## Films that contain nickel compared by surface energy, mean nearest-neighbour distance and work function

For 13 films that contain nickel, surface energy, mean nearest-neighbour distance and work function were calculated with PBEsol in VASP 6.6.1 and are tabulated below.

| crystal | crystal structure | film | surface energy (J/m²) | mean nearest-neighbour distance (Å) | work function (eV) |
|---|---|---|---|---|---|
| NiS(10-10) | NiAs type | 5.9 Å | 0.526 | 2.272 | 5.40 |
| Ni3Sn2Bi2(001) | C2/m | 10.4 Å | 0.744 | 2.575 | 4.24 |
| Ga2NiPt(110) | P4/mmm | 8.5 Å | 0.946 | 2.498 | 4.83 |
| NiAs(10-10) | NiAs type | 9.4 Å | 1.049 | 2.362 | 4.91 |
| Zn2Ni3Sn2(001) | C2/m | 4.7 Å | 1.183 | 2.433 | 4.22 |
| CoNiSiGe(110) | Pmm2 | 8.9 Å | 1.289 | 2.315 | 4.85 |
| CoNi2Si6(001) | Immm | 11.3 Å | 1.573 | 2.294 | 4.91 |
| Al2NiPt(100) | P2_1 | 4.7 Å | 1.773 | 2.431 | 4.71 |
| ZrNiP2(100) | P4/nmm | 7.2 Å | 1.840 | 2.368 | 4.54 |
| Ni2CuIr(110) | Pmmm | 4.2 Å | 2.237 | 2.490 | 5.25 |
| Al4Ni3Pt(100) | Cmmm | 11.6 Å | 2.347 | 2.466 | 4.35 |
| TiNi(010) | P2_1/m | 7.9 Å | 2.391 | 2.428 | 4.33 |
| VNi2(010) | Immm | 7.0 Å | 3.216 | 2.448 | 4.61 |

Here the surface energy does not follow the work function in any evident way. The surface energy is highest for VNi2(010), at 3.216 J/m², and lowest for NiS(10-10), at 0.526 J/m².